For 12 crystals that contain indium, the linear thermal expansion coefficient at 300 K, density and formation energy were calculated with PET-OMAD-S. The calculations were performed with UPET, and the results are collected in the table.

```
crystal	structure	linear thermal expansion at 300 K (×10⁻⁶/K)	density (g/cm³)	formation energy (eV/atom)
AlIn2P3	Imm2	4.13	4.1	-0.320
In3Sb2P	Imm2	4.71	5.5	-0.096
In2SbP	P3m1	5.70	5.3	-0.083
Ga2InSb3	Imm2	6.19	5.6	-0.101
Ga2InAs3	Imm2	6.21	5.4	-0.264
In3BSb4	P-43m	6.79	5.9	0.147
GaIn2As3	I-4m2	7.84	5.5	-0.219
Lu3InC	Pm-3m	8.70	10.3	-0.572
Ti3InN	Pm-3m	9.10	6.3	-1.007
Lu3InN	Pm-3m	9.37	10.9	-1.039
In2S3	R-3c	9.89	4.9	-0.576
Li3In2	R-3m	28.94	4.5	-0.333
```

The linear thermal expansion coefficient at 300 K ranges from 4.13 ×10⁻⁶/K for AlIn2P3 to 28.94 ×10⁻⁶/K for Li3In2. Where the formation energy is higher, the linear thermal expansion coefficient at 300 K is mostly smaller. An exception to this trend is In3BSb4: its formation energy is higher than that of AlIn2P3 (0.147 eV/atom vs -0.320 eV/atom), yet its linear thermal expansion coefficient at 300 K is larger (6.79 ×10⁻⁶/K vs 4.13 ×10⁻⁶/K).